### Computed densities of states near the Fermi level for crystals that contain zirconium

We calculated the densities of states near the Fermi level of 11 crystals that contain zirconium with r2SCAN, running the calculations in GPAW. The table gathers the results. Before these calculations, the crystal structures had been relaxed with a different method, PBE. Unlike the other values, the mean atomic mass is simply worked out from the formula of each crystal.

| crystal | structure | mean atomic mass (u) | DOS within 0.2 eV of the Fermi level (states/eV per atom) |
|---|---|---|---|
| ZrTiSi2 | Pmn2_1 | 48.82 | 0.272 |
| Zr2NbCN2 | I4mm | 52.56 | 0.306 |
| ZrMoN2 | P-3m1 | 53.80 | 0.307 |
| Zr2Nb2N3 | I4/mmm | 58.61 | 0.451 |
| Zr2TiTaSi4 | Pmm2 | 65.45 | 0.500 |
| Zr2InS3 | P-3m1 | 65.57 | 0.454 |
| ZrHfCN | P3m1 | 73.93 | 0.288 |
| Cs2BaZrS4 | P-3m1 | 77.83 | 0.799 |
| ZrRh | CsCl type | 97.07 | 0.914 |
| CaLa2Zr | P-3m1 | 102.28 | 1.173 |
| ZrTaGe2 | R-3m | 104.36 | 0.513 |

Start by finding the ends of the range. CaLa2Zr has the highest density of states near the Fermi level in the table, 1.173 states/eV per atom, and ZrTiSi2 has the lowest density of states near the Fermi level, 0.272 states/eV per atom. As a rough rule, crystals with a higher mean atomic mass also tend to have a higher density of states near the Fermi level. Not every pair follows this rule. ZrHfCN has a higher mean atomic mass than Zr2Nb2N3 (73.93 u against 58.61 u), yet its density of states near the Fermi level is lower: 0.288 states/eV per atom against 0.451 states/eV per atom. The same kind of deviation appears for ZrTaGe2 and ZrRh. Although ZrTaGe2 has the higher mean atomic mass of the two (104.36 u versus 97.07 u), its density of states near the Fermi level is lower: 0.513 states/eV per atom for ZrTaGe2 and 0.914 states/eV per atom for ZrRh. Splitting the table helps here. Crystals that contain nitrogen, 4 in all, average 0.338 states/eV per atom in density of states near the Fermi level, and the rest average 0.661 states/eV per atom.